The table below gives the minimum optical phonon frequency, formation energy and mean nearest-neighbour distance of 13 crystals of space group I4mm, as calculated with SevenNet-0 in SevenNet.

```
crystal    min. optical phonon at Γ (cm⁻¹)  formation energy (eV/atom)  mean nearest-neighbour distance (Å)
LaAl3Ag                              72.25                     -0.4408                                 2.73
LaAl3Cu                              83.73                     -0.5038                                 2.60
NaYZn6P5                            -56.44                     -0.3563                                 2.54
LaNi2SiGe                            74.97                     -0.7644                                 2.52
Hg2IF                               -31.65                     -0.7357                                 2.39
NiPdRuSi6                           -45.90                     -0.3901                                 2.38
ZrSnPb2O6                           -72.51                     -1.9572                                 2.17
HfSnPb2O6                           -68.97                     -2.0240                                 2.17
Nb3RuCN2                            -60.16                     -0.4270                                 2.16
Sr3HfTiO7                          -183.21                     -3.2029                                 2.15
TiSnPb2O6                           -70.36                     -1.8748                                 2.10
LaYMgO4                            -111.63                     -3.1411                                 2.08
TiCuPbO4                           -177.90                     -1.5492                                 2.05
```

A tendency is apparent: the mean nearest-neighbour distance is mostly larger in those crystals where the minimum optical phonon frequency is higher. Compare Hg2IF and NaYZn6P5: the minimum optical phonon frequency is higher for Hg2IF (-31.65 cm⁻¹ against -56.44 cm⁻¹), whereas the mean nearest-neighbour distance of Hg2IF is smaller (2.39 Å against 2.54 Å). This does not follow the tendency. The mean minimum optical phonon frequency is -143.82 cm⁻¹ for the 3 crystals that contain titanium, as against -21.63 cm⁻¹ for the rest of the table.

The table lists phonon frequencies, with imaginary frequencies entered as negative numbers. Any such entry signifies that the structure is not stable as it stands.